The table below lists 10 crystals of space group Pmn2_1. For each crystal it gives the volume per atom and formation energy. All values were calculated with PBE+U in VASP.

| crystal | volume per atom (Å³) | formation energy (eV/atom) |
|---|---|---|
| CaHoMn2O6 | 11.16 | -2.799 |
| CsTi3VO9 | 13.11 | -3.063 |
| BaLaCr2O6 | 12.38 | -2.829 |
| KNbMn3O9 | 12.72 | -2.107 |
| V2MnO3F3 | 11.77 | -2.702 |
| NaGdTi2O6 | 11.49 | -3.420 |
| VCrTlO5 | 18.45 | -1.949 |
| VTlAg2O4 | 16.58 | -1.390 |
| Li2MnSbO4 | 12.95 | -1.978 |
| CsTaCr3O9 | 13.18 | -2.350 |

There is a tendency in the table. Crystals with a higher formation energy generally show a larger volume per atom. It holds for most crystals, but not necessarily for all. The trend has exceptions, and V2MnO3F3 and CsTi3VO9 are one example. V2MnO3F3 has a higher formation energy than CsTi3VO9 (-2.702 eV/atom versus -3.063 eV/atom). Still, the volume per atom of V2MnO3F3 is smaller (11.77 Å³ versus 13.11 Å³). Some crystals contain vanadium. There are 4 of them. On average, their volume per atom is 14.98 Å³. For the others, the average is 12.31 Å³. The formation energy hardly differs between VCrTlO5 (-1.949 eV/atom) and Li2MnSbO4 (-1.978 eV/atom). The volume per atom differs clearly: 18.45 Å³ for VCrTlO5, 12.95 Å³ for Li2MnSbO4. Let us start with the volume per atom. VCrTlO5 has the largest volume per atom in the table, at 18.45 Å³. CaHoMn2O6 has the smallest, at 11.16 Å³. One caution applies here. Some of these crystals exist only on paper. Calculations of this kind do not tell us whether all of them can be made.